# Density of states near the Fermi level and work function of films with (11-20) faces: calculated values

Calculations with LDA in GPAW provided the density of states near the Fermi level and work function of the 9 films with (11-20) faces collected in the following table. Structural relaxation preceded these calculations and was performed with PBE.

| crystal | crystal structure | film | DOS within 0.2 eV of the Fermi level (states/eV per atom) | work function (eV) |
|---|---|---|---|---|
| TiMoC(11-20) | P3m1 | 6.0 Å | 0.898 | 3.8 |
| PdTe(11-20) | – | 10 Å, Pd at the surface | 0.588 | 5.1 |
| NbN(11-20) | WC type | 7.4 Å | 0.589 | 4.3 |
| TiBeB(11-20) | P-6m2 | 8.2 Å | 0.578 | 4.5 |
| CoPdO2(11-20) | R-3m | 5.7 Å | 0.769 | 5.1 |
| Mo2N(11-20) | R-3m | 4.4 Å | 0.788 | 4.3 |
| TiNiSi4(11-20) | R-3m | 7.3 Å | 0.497 | 4.8 |
| ZnNiSe2(11-20) | R-3m | 3.6 Å | 1.214 | 5.2 |
| CuPt(11-20) | R-3m | 8.2 Å | 0.839 | 5.3 |

The density of states near the Fermi level does not follow the work function in any recognizable way across the crystals listed. Among the crystals in the table, ZnNiSe2(11-20) has the highest density of states near the Fermi level, at 1.214 states/eV per atom, and TiNiSi4(11-20) has the lowest density of states near the Fermi level, at 0.497 states/eV per atom.